# Calculated mean nearest-neighbour distance and formation energy of crystals that contain palladium

The table below lists 9 crystals that contain palladium with their mean nearest-neighbour distance and formation energy. All values were calculated with PET-OMat-S in UPET.

```
crystal             mean nearest-neighbour distance (Å)  formation energy (eV/atom)
Pd3Pt5Se8 (P1)                                    2.460                     -0.3150
NiPd5Ge3 (Amm2)                                   2.483                     -0.4928
PdGe (P6_3/mmc)                                   2.499                     -0.1350
Co2Ni2PdPt (P3m1)                                 2.511                      0.0309
CoPdBiAs (Pmm2)                                   2.545                     -0.0795
CoPd3Te2SeS (P3m1)                                2.613                     -0.2176
Al3InPd2 (Fmm2)                                   2.651                     -0.4620
MnPd (R-3m)                                       2.696                     -0.0744
CeHgPd (P-62m)                                    2.946                     -0.5997
```

In this table there is no clear relation between mean nearest-neighbour distance and formation energy. The mean nearest-neighbour distance of NiPd5Ge3 (2.483 Å) is very close to that of PdGe (2.499 Å). Their formation energy, -0.4928 eV/atom and -0.1350 eV/atom, is clearly different.